I calculated the maximum zone-centre phonon frequency without LO shift, mean nearest-neighbour distance, formation energy and band gap of 8 crystals that contain chlorine with PBE+D3(BJ), running CP2K 2026.2, and set out the values in the table below.

```
crystal	max. phonon at Γ, no LO shift (cm⁻¹)	mean nearest-neighbour distance (Å)	formation energy (eV/atom)	band gap (eV)
Cd2SbCl (R3m)	180	2.78	-0.298	0.0
LiBiCl4 (C2/m)	269	2.63	-1.366	2.8
Cd2BiCl (R3m)	155	2.84	-0.218	0.0
Cd2AsCl (P3m1)	206	2.63	-0.352	0.0
Cs2Pb2I3Cl3 (P-4m2)	210	3.19	-1.441	1.7
CsRbCl2 (P4/mmm)	131	3.51	-2.081	4.9
GaCuCl4 (P2/m)	285	2.40	-0.940	0.6
CdGeCl6 (R3)	294	2.38	-1.019	2.3
```

A larger mean nearest-neighbour distance goes, in most cases, with a lower maximum zone-centre phonon frequency without LO shift. A counterexample: Cs2Pb2I3Cl3 (mean nearest-neighbour distance 3.19 Å, maximum zone-centre phonon frequency without LO shift 210 cm⁻¹) and Cd2SbCl (mean nearest-neighbour distance 2.78 Å, maximum zone-centre phonon frequency without LO shift 180 cm⁻¹). The mean nearest-neighbour distance of Cs2Pb2I3Cl3 is larger, yet its maximum zone-centre phonon frequency without LO shift is higher. No crystal in the table exceeds CsRbCl2 in mean nearest-neighbour distance (3.51 Å), and none falls below CdGeCl6 (2.38 Å).

Band gaps calculated with PBE+D3(BJ) are usually smaller than measured ones.